### Crystals of three elements: minimum direct gap and mean nearest-neighbour distance

The table lists the minimum direct gap and mean nearest-neighbour distance of 15 crystals of three elements, calculated with r2SCAN in the unnamed code.

\begin{tabular}{lrrr}
\hline
crystal & structure & minimum direct gap (eV) & mean nearest-neighbour distance (Å) \\
\hline
K3Li3Bi2 & P-6m2 & 0.59 & 3.23 \\
Pb6TeSe5 & P3m1 & 1.16 & 3.03 \\
ZnCd5Te6 & P3m1 & 1.14 & 2.79 \\
SrGeS3 & R32 & 0.59 & 2.54 \\
Ga2GeTe & I-42d & 0.69 & 2.52 \\
Al3InAs4 & P-43m & 1.88 & 2.49 \\
AlInP2 & I-42d & 2.00 & 2.42 \\
Sc4AlN5 & R-3m & 1.71 & 2.20 \\
Ba2Sn3O8 & C2/m & 3.38 & 2.14 \\
Be4SeS3 & P-43m & 3.12 & 2.13 \\
K3VO4 & I-42m & 4.20 & 2.07 \\
NbBiO4 & P-1 & 3.06 & 1.98 \\
NbInO4 & C2/m & 4.29 & 1.94 \\
GaAlN2 & R3m & 3.21 & 1.90 \\
CdSiN2 & Pna2\_1 & 2.51 & 1.87 \\
\hline
\end{tabular}

The mean nearest-neighbour distance is largest for K3Li3Bi2, at 3.23 Å, and smallest for CdSiN2, at 1.87 Å. In most pairs of crystals, the one with the larger minimum direct gap has the smaller mean nearest-neighbour distance. Ba2Sn3O8 goes against this: its minimum direct gap is larger than that of CdSiN2 (3.38 eV against 2.51 eV), yet its mean nearest-neighbour distance is larger (2.14 Å against 1.87 Å).